Density of states near the Fermi level, lattice parameter c and density of 7 crystals of space group P-62m that contain molybdenum, from HSE06 calculations in the unnamed plane-wave code.

```
crystal   DOS within 0.2 eV of the Fermi level (states/eV per atom)  c (Å)  density (g/cm³)
Pt5Mo                                                         0.872   4.53            19.69
Rh5Mo                                                         0.690   4.30            12.37
Pd5Mo                                                         0.573   4.43            11.80
TaMoSi                                                        0.245   3.30            11.17
HfMoSi                                                        0.696   3.43            10.23
Mo6Si2Ge                                                      0.390   3.16             8.91
NbMoSi                                                        0.263   3.32             7.92
```

Mostly, a crystal with a larger lattice parameter c also has a higher density of states near the Fermi level. Against the trend, Pd5Mo has a larger lattice parameter c than HfMoSi, 4.43 Å against 3.43 Å, while its density of states near the Fermi level of 0.573 states/eV per atom is lower than the 0.696 states/eV per atom of HfMoSi.